**Calculated work function and density of states near the Fermi level of films that contain palladium**

This section records the work function and density of states near the Fermi level calculated for 9 films that contain palladium. All values came from r2SCAN calculations carried out in VASP 6.6.1. These calculations were based on structures that had earlier been relaxed with PBE.

| crystal | crystal structure | film | work function (eV) | DOS within 0.2 eV of the Fermi level (states/eV per atom) |
|---|---|---|---|---|
| Pd2Rh(0001) | CdI2 type | 20.2 Å | 5.06 | 1.93 |
| AuPd(100) | P4/nmm | 4.3 Å | 4.95 | 0.98 |
| PdTeSe(010) | P2_1/c | 9.6 Å | 4.90 | 0.56 |
| Fe3Pd(111) | Cu3Au type | 6.5 Å | 4.70 | 1.06 |
| LiAg3Pd2H4(010) | Amm2 | 4.6 Å | 4.51 | 0.11 |
| AuPdSn2(10-10) | – | 15 Å, Sn at the surface | 4.38 | 0.42 |
| Al3Pd2(0001) | P-3m1 | 20.9 Å | 4.31 | 0.21 |
| Mg2ZnPd(110) | Heusler | 6.9 Å | 3.99 | 0.39 |
| CaPd2Ge2(100) | I4/mmm | 6.5 Å | 3.97 | 0.51 |

The work function and the density of states near the Fermi level generally rose together: a larger work function mostly went with a higher density of states near the Fermi level. One exception was LiAg3Pd2H4(010), whose work function of 4.51 eV was larger than the 3.97 eV of CaPd2Ge2(100), while its density of states near the Fermi level, 0.11 states/eV per atom, was lower than that of CaPd2Ge2(100), 0.51 states/eV per atom. The work function ranged from 3.97 eV for CaPd2Ge2(100) to 5.06 eV for Pd2Rh(0001).